## Values of entropy at 298 K, minimum optical phonon frequency, mean nearest-neighbour distance and Poisson's ratio in crystals that contain palladium

For 12 crystals that contain palladium, the table reports the entropy at 298 K, minimum optical phonon frequency, mean nearest-neighbour distance and Poisson's ratio as calculated with PET-OMAD-S in UPET.

| crystal | entropy at 298 K (J/(K·mol of atoms)) | min. optical phonon at Γ (cm⁻¹) | mean nearest-neighbour distance (Å) | Poisson's ratio |
|---|---|---|---|---|
| LuPd3 (Cu3Au type) | 41 | 119.4 | 2.84 | 0.296 |
| CuPdSb2 (P-3m1) | 41 | 95.8 | 2.67 | 0.361 |
| PdAsSe (P2_13) | 35 | 74.8 | 2.47 | 0.343 |
| CoPdO2 (R-3m) | 16 | 153.4 | 1.91 | 0.329 |
| Li2PdSb (F-43m) | 31 | 135.4 | 2.73 | 0.331 |
| BePd2 (I4/mmm) | 28 | 102.6 | 2.39 | 0.328 |
| ZrPdSi (half-Heusler) | 29 | 225.0 | 2.61 | 0.330 |
| PdTe (NiAs type) | 44 | 83.6 | 2.79 | 0.397 |
| TlPd3 (I4/mmm) | 40 | 108.0 | 2.80 | 0.367 |
| ZnPdF6 (R-3) | 24 | 131.7 | 1.94 | 0.202 |
| Cu3Pd (Cu3Au type) | 33 | 147.2 | 2.58 | 0.348 |
| PdTe2 (CdI2 type) | 42 | 70.6 | 2.71 | 0.336 |

The entropy at 298 K and the mean nearest-neighbour distance mostly rise together: a higher entropy at 298 K usually comes with a larger mean nearest-neighbour distance. One exception involves PdTe2 and TlPd3. The entropy at 298 K of PdTe2 (42 J/(K·mol of atoms)) exceeds that of TlPd3 (40 J/(K·mol of atoms)), while its mean nearest-neighbour distance (2.71 Å) is smaller than that of TlPd3 (2.80 Å). Of all entries, PdTe has the highest entropy at 298 K (44 J/(K·mol of atoms)) and CoPdO2 the lowest entropy at 298 K (16 J/(K·mol of atoms)).